Below you will find 6 crystals of space group P2/m that contain oxygen, together with their mean nearest-neighbour distance, density and lattice parameter b. These numbers were calculated using SIESTA 5.4.2 and AM05. Unlike the other columns, the mean atomic mass is simply worked out from the formula of each crystal.

| crystal | mean nearest-neighbour distance (Å) | density (g/cm³) | b (Å) | mean atomic mass (u) |
|---|---|---|---|---|
| TaSbO5 | 1.9470 | 6.428 | 3.8489 | 55 |
| TaVO5 | 1.8281 | 5.871 | 3.6736 | 45 |
| ScInSeO2 | 2.1734 | 5.317 | 3.4239 | 54 |
| ZrHfW2O8 | 2.0061 | 8.870 | 2.9820 | 64 |
| HfNbW2O8 | 1.9940 | 9.127 | 2.8821 | 64 |
| HfW2MoO8 | 1.9779 | 9.312 | 2.8580 | 64 |

The lattice parameter b ranges from 2.8580 Å for HfW2MoO8 up to 3.8489 Å for TaSbO5. There is a tendency here: the larger the lattice parameter b, the lower the density. It does not hold for every pair. Compare TaSbO5 with ScInSeO2. Although TaSbO5 has the larger lattice parameter b of the two (3.8489 Å and 3.4239 Å), its density of 6.428 g/cm³ is higher than the 5.317 g/cm³ of ScInSeO2. If we pick out the 3 crystals that contain tungsten, their average lattice parameter b is 2.9074 Å. For the others, it is 3.6488 Å. Bear in mind that these calculations cannot show whether every one of these crystals can be made. Some of them exist only on paper.